Results for crystals that contain sulfur: band gaps

The following table holds calculated band gaps for 10 crystals that contain sulfur. The calculations used G0W0@HSE06 and were run in VASP. The structures entering these calculations are those obtained earlier by relaxation with HSE06. Mean atomic masses are given by the formula of each crystal and are not calculated results.

| crystal | mean atomic mass (u) | band gap (eV) |
|---|---|---|
| LiGaS2 (I-42d) | 35.20 | 5.095 |
| ZnS (zinc blende) | 48.72 | 3.817 |
| ZnS (wurtzite) | 48.72 | 3.886 |
| GaCuS2 (I-42d) | 49.35 | 2.117 |
| YCuSO (P4/nmm) | 50.13 | 2.609 |
| CuInS2 (I-42d) | 60.62 | 1.042 |
| SnS2 (I-42d) | 60.94 | 3.755 |
| Mg4Te3S (Cm) | 64.01 | 3.361 |
| CdAg2GeS4 (Pmn2_1) | 66.13 | 1.982 |
| Cd2Ag4GeSnS8 (Pm) | 69.01 | 1.757 |

The band gap ranges from 1.042 eV for CuInS2 to 5.095 eV for LiGaS2. On the whole, a higher mean atomic mass goes with a smaller band gap. The tendency does not hold for SnS2 and GaCuS2. Although SnS2 has a higher mean atomic mass (60.94 u, compared with 49.35 u), its band gap is larger: 3.755 eV against 2.117 eV. A mean band gap of 1.923 eV is found for the 3 crystals that contain copper, compared with 3.379 eV for the rest. Similar mean atomic masses, 48.72 u and 49.35 u, go with clearly different band gaps in ZnS (zinc blende) and GaCuS2: 3.817 eV and 2.117 eV.